## Results for crystals of four elements: formation energy, shear modulus and longitudinal speed of sound

The table below covers 15 crystals of four elements. Its columns give the formation energy, shear modulus and longitudinal speed of sound. None of these values was measured. They come from MACE-MPA-0 calculations in MACE 0.3.16.

```
crystal     structure  formation energy (eV/atom)  shear modulus (GPa)  longitudinal speed of sound (km/s)
RbKSnI6            Pc                     -1.0319                    2                               1.660
GaInTeS            Pm                     -0.3945                   10                               2.834
ZnBePb2As4      I-42m                     -0.0018                   20                               3.638
In4SbAsN2        Pmm2                      0.1317                   17                               3.805
AlGaInSb3      Pmn2_1                     -0.1428                   22                               3.879
La2ZnGaNi8      P-6m2                     -0.3766                   51                               4.819
ZnBeCdS3         P3m1                     -0.7373                   26                               4.998
NiIrSiGe       Pmc2_1                     -0.4175                   69                               5.018
Ca2LaIrO6         R-3                     -2.4446                   46                               5.551
SrNbAsO6         P312                     -2.3877                   40                               5.641
Mg2Zn2CdO5        R3m                     -1.9332                   37                               5.794
Sr2NbRuO6        C2/m                     -2.5161                   47                               6.032
ZrHf2CN2       I4/mmm                     -1.5766                  166                               6.643
Mg4SiGeO8        C2/m                     -2.6268                   79                               8.193
CrMo3C2N2       P-3m1                     -0.1484                  161                               8.452
```

Of all crystals here, ZrHf2CN2 has the highest shear modulus: 166 GPa. RbKSnI6 has the lowest shear modulus: 2 GPa. Compare the longitudinal speed of sound with the shear modulus. On the whole, a higher longitudinal speed of sound comes with a higher shear modulus. The tendency does not always hold. For Mg2Zn2CdO5 the longitudinal speed of sound is 5.794 km/s, for La2ZnGaNi8 it is 4.819 km/s. The shear modulus of Mg2Zn2CdO5 is 37 GPa, which is lower than the 51 GPa of La2ZnGaNi8. The mean shear modulus is 115 GPa for the 3 crystals that contain nitrogen. It is 37 GPa for all the others.

Calculations like these do not tell us whether all of these crystals can be made. Some exist only on paper.